Each row of the table is one of 17 crystals that contain lutetium. The columns hold longitudinal speed of sound, density and Debye temperature, and these were computed in SevenNet 0.13.0 with SevenNet-0.

```
crystal,longitudinal speed of sound (km/s),density (g/cm³),elastic Debye temperature (K)
LuPtBi (P4_2/mmc),3.1,12.719,148.7
Lu2YBi3O9 (P31m),4.1,9.286,203.4
LaLu3S4 (Pm-3m),4.2,7.835,234.8
LuY2Bi3O9 (P31m),4.4,8.500,264.3
LuAg2RuO4 (C2/m),4.5,7.977,260.2
LuTaO4 (Pc),4.7,9.428,354.6
La2LuAlO6 (C2/m),5.6,7.384,387.7
LuAl2BiO6 (R3),5.6,8.229,482.4
LuScTaNbO8 (P2),5.7,6.950,409.1
LuCuO3 (cubic perovskite),5.8,9.065,463.4
LaLuSi2O7 (C2),6.0,5.328,426.8
LuNbO4 (Cmmm),6.2,6.993,454.9
LuAlO3 (R3m),6.3,7.264,495.9
LuAl2BiO6 (P4/mmm),6.5,8.516,542.1
LuYSi2O7 (C2),6.7,4.997,489.3
LuScSi2O7 (C2/m),7.0,4.782,531.7
LuScSi2O7 (C2/c),7.1,4.767,530.5
```

For the density, the two ends of the range are LuPtBi and LuScSi2O7 (C2/c). LuPtBi sits at the top with 12.719 g/cm³, and LuScSi2O7 (C2/c) sits at the bottom with 4.767 g/cm³. Most crystals with a higher density have a lower longitudinal speed of sound. This is a tendency, not a strict rule. LuCuO3 and LaLu3S4 go against this tendency. LuCuO3 has the higher density of the two (9.065 g/cm³ and 7.835 g/cm³), but its longitudinal speed of sound of 5.8 km/s is higher than that of LaLu3S4, which is 4.2 km/s. The density alone does not fix the longitudinal speed of sound. LuY2Bi3O9 and LuAl2BiO6 (P4/mmm) have a similar density, 8.500 g/cm³ and 8.516 g/cm³, and still a clearly different longitudinal speed of sound, 4.4 km/s and 6.5 km/s. For the density, a mean of 4.969 g/cm³ holds for the 4 crystals that contain silicon, and a mean of 8.473 g/cm³ for the others.